Calculations with SevenNet-0, carried out in SevenNet 0.13.0, provide the density and mean nearest-neighbour distance of the 17 crystals that contain oxygen listed below. The mean atomic mass listed in the table is obtained from the formula and not from the calculations.

| crystal | density (g/cm³) | mean nearest-neighbour distance (Å) | mean atomic mass (u) |
|---|---|---|---|
| Rb3AuO2 (R-3c) | 5.1 | 2.480 | 80.90 |
| Hf2CO (P-3m1) | 13.0 | 2.281 | 96.25 |
| Sr2TaBiO6 (P4/mmm) | 7.1 | 2.243 | 66.12 |
| BaZr2SnO6 (Pmm2) | 5.8 | 2.172 | 53.45 |
| KHf2BiO6 (Amm2) | 8.1 | 2.146 | 70.11 |
| TiRuPb2O6 (I4/m) | 8.7 | 2.119 | 65.93 |
| GaIn3O6 (R3) | 6.8 | 2.078 | 51.02 |
| HfTiPb2O6 (P4mm) | 8.8 | 2.061 | 73.68 |
| MgZn2Cd3O6 (Cm) | 5.6 | 2.050 | 49.02 |
| MgZn2GeO4 (P-42m) | 4.5 | 2.039 | 36.46 |
| KScCuO3 (Imm2) | 4.3 | 2.034 | 32.60 |
| LaMg2TaO6 (C2/m) | 5.6 | 2.022 | 46.45 |
| Cr3FeCo2O8 (R-3m) | 5.0 | 2.011 | 32.69 |
| ZrTi3O8 (Pmmm) | 4.4 | 1.982 | 30.23 |
| Sr2MgGe2O7 (P-42_1m) | 4.1 | 1.919 | 38.07 |
| TiO2 (Fd-3m) | 1.8 | 1.820 | 26.62 |
| Mg3FeSi2O8 (Pmc2_1) | 3.4 | 1.774 | 22.35 |

The data indicate that mean nearest-neighbour distance and mean atomic mass tend to increase together. A larger mean nearest-neighbour distance is mostly accompanied by a higher mean atomic mass. This does not hold for BaZr2SnO6 and HfTiPb2O6. The mean nearest-neighbour distance is 2.172 Å for BaZr2SnO6 and 2.061 Å for HfTiPb2O6, whereas the mean atomic mass is 53.45 u for BaZr2SnO6 and 73.68 u for HfTiPb2O6, so that the mean atomic mass of BaZr2SnO6 is lower.

A close match in mean nearest-neighbour distance does not imply a close match in mean atomic mass. The mean nearest-neighbour distance of HfTiPb2O6 is 2.061 Å and that of KScCuO3 is 2.034 Å, while the corresponding mean atomic masses are 73.68 u and 32.60 u. At 2.480 Å, the mean nearest-neighbour distance of Rb3AuO2 is the largest in this set. That of Mg3FeSi2O8, at 1.774 Å, is the smallest.